**Values of density, formation energy, mean nearest-neighbour distance and band gap across crystals of space group P1**

Calculations with LDA in CP2K 2026.2 give the density, formation energy, mean nearest-neighbour distance and band gap of 19 crystals of space group P1, collected in the table.

```
crystal,density (g/cm³),formation energy (eV/atom),mean nearest-neighbour distance (Å),band gap (eV)
Cd2GeSnAs4,5.71,-0.02,2.49,0.00
AlGa2InSb3P,5.17,-0.15,2.52,0.00
InAgTeSe,7.58,-0.25,2.76,0.00
ZrSi3Ge5Pb,6.05,0.16,2.46,0.00
Ga2In4Sb3AsP2,5.55,-0.17,2.50,0.00
SiGe,4.51,0.16,2.37,0.00
Ga4In2SbAs3P2,5.31,-0.27,2.42,0.22
Ge2SnTe2Se,6.29,-0.15,2.72,0.30
Si3Ge5SnPb,5.53,0.08,2.42,0.42
MgZn2CdO4,5.25,-1.73,1.96,0.78
Si5C7,3.47,0.73,1.71,0.88
Mg3Zn5Te2Se6,4.74,-0.75,2.48,1.08
Al2GaInP4,3.57,-0.46,2.36,1.17
Al6GaBP8,2.72,-0.51,2.22,1.23
ScAl6Ga3In2P12,3.34,-0.51,2.36,1.45
Na2ZnSnO4,5.56,-1.82,2.10,1.55
ScInSiSnO7,5.01,-2.57,1.81,2.99
ScInSiGeO7,4.74,-2.69,1.74,3.35
ScTiInSiO7,4.31,-3.05,1.77,3.43
```

Crystals with a larger band gap tend to have a lower formation energy. Compared with InAgTeSe, Si5C7 has a larger band gap, 0.88 eV against 0.00 eV, and nevertheless a higher formation energy, 0.73 eV/atom against -0.25 eV/atom. Crystals that contain scandium, 4 in number, average 2.81 eV in band gap, while the rest average 0.51 eV.